# Crystals of space group Pm: Young's modulus, density and volume per atom

Calculations with PBE, performed in the unnamed plane-wave code, provide the Young's modulus, density and volume per atom of the 14 crystals of space group Pm tabulated below.

```
crystal       Young's modulus (GPa)  density (g/cm³)  volume per atom (Å³)
Mg2ZnCdS4                        56              3.2                23.057
Si4GeSnC2                       184              4.0                17.020
Al2Ga2Sb3As                      77              4.6                28.316
Al4SbAsP2                        99              3.2                23.661
LaGd3O6                         101              7.8                15.014
Si7Sn                           129              3.0                22.084
Mg2ZnCdTe4                       37              4.5                33.642
AlGaSbAs                         81              4.6                26.737
Mg2ZnCdSe4                       46              4.2                26.753
ScAlGa2N4                       202              4.6                12.160
AlGa2SbAs2                       87              4.7                25.661
AlGaIn2N4                       195              5.9                13.432
Si7C                            165              2.5                17.541
Mg2Hg2TeSe2S                     38              5.4                29.282
```

In general, the Young's modulus is lower where the volume per atom is larger. The trend does not hold for all pairs. The volume per atom of AlGaSbAs is larger than that of Mg2ZnCdS4 (26.737 Å³ against 23.057 Å³), but its Young's modulus is higher (81 GPa against 56 GPa). The highest Young's modulus in the table belongs to ScAlGa2N4 (202 GPa), whereas the lowest Young's modulus is found for Mg2ZnCdTe4 (37 GPa). Volumes obtained with PBE tend to be slightly larger than measured values, which makes the densities slightly too low. These calculations do not establish that each of the crystals can be prepared, and some have so far been described only on paper.